# Calculated net spin moments per atom for crystals that contain titanium

For 13 crystals that contain titanium, we calculated the net spin moments per atom with PBE in VASP, and the results are listed in the table. One column is not a result of the calculations at all: the mean atomic mass is given by the formula.

| crystal | net moment per atom (μB) | mean atomic mass (u) |
|---|---|---|
| Zr2TiGe (Heusler) | 0.000 | 75.7 |
| Ti5CoSb3 (P6_3/mcm) | 0.000 | 73.7 |
| TiAl2Co2W (C222_1) | 0.037 | 67.3 |
| TiCo2 (P6_3/mmc) | 0.314 | 55.2 |
| Ti4Fe3Co (Im-3m) | 0.106 | 52.2 |
| Hf2TiNbO8 (I-4m2) | 0.083 | 52.1 |
| Ti3VNi2 (Fd-3m) | 0.000 | 52.0 |
| TiWO4 (Imm2) | 0.265 | 49.3 |
| Ti6Co8Ni8Si7 (Fm-3m) | 0.000 | 49.1 |
| Ti3Ni20B6 (Fm-3m) | 0.000 | 47.7 |
| Ba2TiCrO6 (P4/mmm) | 0.200 | 47.1 |
| Ti3Fe2Si3 (P6_3/mcm) | 0.000 | 42.4 |
| TiMnP2 (P-3m1) | 0.621 | 41.2 |

Sorting the table by net spin moment per atom does not put the mean atomic mass in any recognisable order.